Change in volume per atom, density of states near the Fermi level, distance to the site's neighbours and substitution energy of magnesium-doped crystals

Below are change in volume per atom, density of states near the Fermi level, distance to the site's neighbours and substitution energy of 10 magnesium-doped crystals. None of the values is measured. They were computed in VASP with r2SCAN.

```
crystal  crystal structure                      defect  change in volume (%)  DOS within 0.4 eV of the Fermi level (states/eV per atom)  mean distance to neighbours (Å)  substitution energy (eV)
Ru                     hcp  Mg-doped, cell of 36 atoms                   0.5                                                       0.82                             2.73                     0.745
Rh                     fcc  Mg-doped, cell of 27 atoms                   0.4                                                       1.33                             2.69                    -0.697
ScAg             CsCl type  Mg-doped, cell of 32 atoms                   0.8                                                       0.85                             3.04                     0.467
Ta                     bcc  Mg-doped, cell of 32 atoms                   0.1                                                       1.21                             2.90                     1.191
TiBe12              I4/mmm  Mg-doped, cell of 52 atoms                   0.9                                                       0.18                             2.71                     2.499
Ga2SbP                P3m1  Mg-doped, cell of 36 atoms                   0.5                                                       0.10                             2.61                    -0.739
GaInTe2               R-3m  Mg-doped, cell of 28 atoms                  -0.8                                                       0.38                             2.98                    -1.019
TiSb2               I4/mcm  Mg-doped, cell of 24 atoms                   2.0                                                       0.43                             3.03                     1.395
In                  I4/mmm  Mg-doped, cell of 27 atoms                  -0.8                                                       0.42                             3.30                    -0.156
Pt                     fcc  Mg-doped, cell of 27 atoms                  -0.2                                                       1.29                             2.76                    -2.758
```

The substitution energy and the change in volume per atom tend to rise together. Crystals with a higher substitution energy mostly have a larger change in volume per atom. Not every pair fits. For Mg-doped Ta, the substitution energy is 1.191 eV, higher than the -0.739 eV of Mg-doped Ga2SbP. Its change in volume per atom of 0.1 % is smaller than the 0.5 % of Mg-doped Ga2SbP. For substitution energy, Mg-doped TiBe12 leads with 2.499 eV. Mg-doped Pt comes last with -2.758 eV.